## Table: effective hole mass and band gap of crystals that contain aluminium

Below are the effective hole mass and band gap of 15 crystals that contain aluminium. All values come from optB88-vdW calculations run in CP2K. Before the present calculations, each structure was relaxed with r2SCAN.

| crystal | hole mass (mₑ) | band gap (eV) |
|---|---|---|
| Al2GaIn3N6 (P3m1) | 0.316 | 0.32 |
| Al3GaSb2As2 (Amm2) | 0.135 | 0.49 |
| AlGaIn4N6 (Cm) | 0.261 | 0.65 |
| Al5GaSb6 (Cm) | 0.151 | 0.90 |
| AlGa5As4P2 (Pmm2) | 0.140 | 0.96 |
| AlGa2N3 (Immm) | 0.586 | 1.20 |
| Al3In2P5 (R3m) | 0.305 | 1.25 |
| Al5GaAs6 (Cm) | 0.215 | 1.51 |
| AlGa4P5 (R3m) | 0.227 | 1.66 |
| Al5GaP6 (Cm) | 0.328 | 1.77 |
| YAlGa2N4 (I-4) | 1.759 | 2.05 |
| AlGa4N5 (R3m) | 0.453 | 2.05 |
| La2AlBiO6 (P-6m2) | 0.932 | 2.28 |
| La2LuAlO6 (P-6m2) | 2.142 | 3.36 |
| La2LuAlO6 (C2/m) | 1.418 | 3.75 |

The largest and smallest values of effective hole mass are found for La2LuAlO6 (P-6m2) (2.142 mₑ) and Al3GaSb2As2 (0.135 mₑ) respectively. As a rule, the band gap rises as the effective hole mass rises, although individual crystals deviate. The tendency does not hold for Al2GaIn3N6 and AlGa5As4P2. Although Al2GaIn3N6 has a larger effective hole mass (0.316 mₑ against 0.140 mₑ), its band gap is smaller (0.32 eV against 0.96 eV). Of the crystals listed, 3 contain lanthanum. Their mean effective hole mass is 1.497 mₑ, while the others average 0.406 mₑ.